Below are volume per atom, band gap and effective electron mass for 13 crystals that contain lithium, as obtained from calculations with PBE in VASP 6.6.1.

| crystal | volume per atom (Å³) | band gap (eV) | electron mass (mₑ) |
|---|---|---|---|
| LiAgGeO3 (Pmm2) | 14.0 | 0.6 | 0.413 |
| Li2NbCo3O8 (R-3m) | 9.9 | 0.8 | 1.375 |
| Li10PNCl4 (Pm) | 16.2 | 1.3 | 0.441 |
| LiInTe2 (I-42d) | 34.1 | 1.4 | 0.204 |
| LiPbI3 (cubic perovskite) | 51.1 | 1.4 | 0.172 |
| NaLi2TiCuSe4 (P-42m) | 25.3 | 1.6 | 1.227 |
| Li2AgF3 (P6_3/mcm) | 11.2 | 1.7 | 0.691 |
| Li8PbO6 (R-3) | 9.5 | 2.3 | 0.666 |
| Li4AgBr5 (R-3m) | 21.8 | 2.9 | 0.435 |
| SrLiLaZr3O9 (P3m1) | 14.5 | 3.3 | 1.305 |
| CsLiI2 (P-3m1) | 41.2 | 3.5 | 0.356 |
| Li4ZnCdCl8 (F-43m) | 21.3 | 3.8 | 0.418 |
| LiBr (NiAs type) | 20.8 | 4.9 | 0.358 |

Li2NbCo3O8 has the largest effective electron mass, at 1.375 mₑ. LiPbI3 has the smallest, at 0.172 mₑ. The data show a tendency for effective electron mass to decrease as volume per atom increases: entries with a larger volume per atom mostly have a smaller effective electron mass. NaLi2TiCuSe4 and LiAgGeO3 do not follow this tendency. NaLi2TiCuSe4 has the larger volume per atom (25.3 Å³ against 14.0 Å³), but its effective electron mass is larger (1.227 mₑ against 0.413 mₑ). With PBE, volumes are usually slightly overestimated and densities correspondingly slightly underestimated.